# Volume per atom and density in a set of crystals of space group I4/mmm

Here we look at 9 crystals of space group I4/mmm. Their volume per atom and density were calculated with r2SCAN in VASP 6.6.1 and are given in the table. We list the mean atomic mass for reference. It is worked out from the formula, not from the calculations.

| crystal | mean atomic mass (u) | volume per atom (Å³) | density (g/cm³) |
|---|---|---|---|
| ScBe3 | 18.00 | 11.6 | 2.57 |
| W | 183.84 | 16.3 | 18.74 |
| Li | 6.94 | 18.8 | 0.61 |
| BaBe3 | 41.09 | 19.2 | 3.55 |
| As | 74.92 | 19.9 | 6.26 |
| Zr2Au | 126.47 | 21.1 | 9.95 |
| Sb | 121.76 | 28.2 | 7.18 |
| Tl | 204.38 | 29.5 | 11.50 |
| Bi | 208.98 | 31.2 | 11.14 |

The mean atomic mass and the density mostly rise together here. Bi and W go against this. Although Bi has the higher mean atomic mass of the two, 208.98 u against 183.84 u, its density is lower, 11.14 g/cm³ against 18.74 g/cm³. The comparison between Bi and W is settled by volume. With 31.2 Å³ per atom against 16.3 Å³, the atoms of Bi are spread out enough that, despite their greater mass, its density ends up lower, since density is the mean atomic mass divided by the volume per atom.